Results for crystals of space group Cmme: formation energies

Listed here are formation energies for 6 crystals of space group Cmme. They were obtained from calculations with ABINIT at the PBEsol level. The mean atomic mass is not a calculated quantity. It follows directly from the chemical formula.

| crystal | formation energy (eV/atom) | mean atomic mass (u) |
|---|---|---|
| AlW | 0.09 | 105.4 |
| WMo | 0.00 | 139.9 |
| AlMo | 0.00 | 61.5 |
| Sc2GeTe4 | −0.80 | 96.1 |
| LiCuO | −1.05 | 28.8 |
| Y3TaO7 | −3.26 | 50.9 |

In general, the formation energy is higher where the mean atomic mass is higher. The relation is a tendency, not a rule. WMo and AlW do not follow this tendency. WMo has the higher mean atomic mass (139.9 u against 105.4 u), but its formation energy (0.00 eV/atom) is lower than that of AlW (0.09 eV/atom). In this table the formation energy is highest for AlW and lowest for Y3TaO7, with values of 0.09 eV/atom and −3.26 eV/atom.